# Table of effective electron mass and minimum direct gap for crystals that contain arsenic

The following 8 crystals that contain arsenic were calculated with LDA in PySCF, and the table gives their effective electron mass and minimum direct gap. The crystal structures had been relaxed with PBEsol before these calculations.

```
crystal         structure  electron mass (mₑ)  minimum direct gap (eV)
Al2AsP              P-4m2                0.34                    1.433
Ga2AsP              P-4m2                0.06                    0.873
Cs2AgAsCl6          Fm-3m                0.32                    2.150
Al2AsP                R3m                0.33                    2.082
Al4As3P              Pmm2                0.30                    1.376
LiMgAs       half-Heusler                0.13                    1.635
Al4Sb3As            P-4m2                0.15                    0.945
Al3GaSb2As2         P-4m2                0.07                    0.718
```

- The effective electron mass and the minimum direct gap broadly rise together: a larger effective electron mass usually comes with a larger minimum direct gap.
- Al2AsP (P-4m2) and Cs2AgAsCl6 do not follow this tendency. Al2AsP (P-4m2) has the larger effective electron mass (0.34 mₑ against 0.32 mₑ), but its minimum direct gap (1.433 eV) is smaller than that of Cs2AgAsCl6 (2.150 eV).
- The largest minimum direct gap in the table belongs to Cs2AgAsCl6 (2.150 eV), the smallest to Al3GaSb2As2 (0.718 eV).